# Calculated refractive index, maximum zone-centre phonon frequency without LO shift and band gap for crystals that contain aluminium

Calculations with r2SCAN+D4 in the unnamed plane-wave code gave refractive index, maximum zone-centre phonon frequency without LO shift and band gap for 9 crystals that contain aluminium, as tabulated below.

| crystal | structure | long-wavelength refractive index | max. phonon at Γ, no LO shift (cm⁻¹) | band gap (eV) |
|---|---|---|---|---|
| Al4AsP3 | Amm2 | 2.7 | 435.47 | 1.66 |
| AlGa3As2P2 | Cm | 3.1 | 438.60 | 1.72 |
| Al4GaAsP4 | R3m | 2.8 | 481.85 | 1.72 |
| AlGaCu2S4 | I-4 | 2.6 | 444.30 | 1.77 |
| AlAs | zinc blende | 2.9 | 361.69 | 1.80 |
| Al4CN2O | I-42m | 2.1 | 844.42 | 2.48 |
| MgAlGaSe4 | I-4 | 2.3 | 369.63 | 2.97 |
| LiAlSe2 | I-42d | 2.1 | 387.24 | 3.51 |
| AlN | wurtzite | 2.0 | 745.73 | 4.95 |

The largest band gap in the table belongs to AlN at 4.95 eV, the smallest to Al4AsP3 at 1.66 eV. The table shows a tendency for band gap to be smaller where refractive index is higher.

An exception: AlAs has a refractive index of 2.9 against 2.7 for Al4AsP3, so the higher value, but a band gap of 1.80 eV against 1.66 eV, which is larger. The 4 crystals that contain arsenic have a mean band gap of 1.73 eV. The others average 3.14 eV.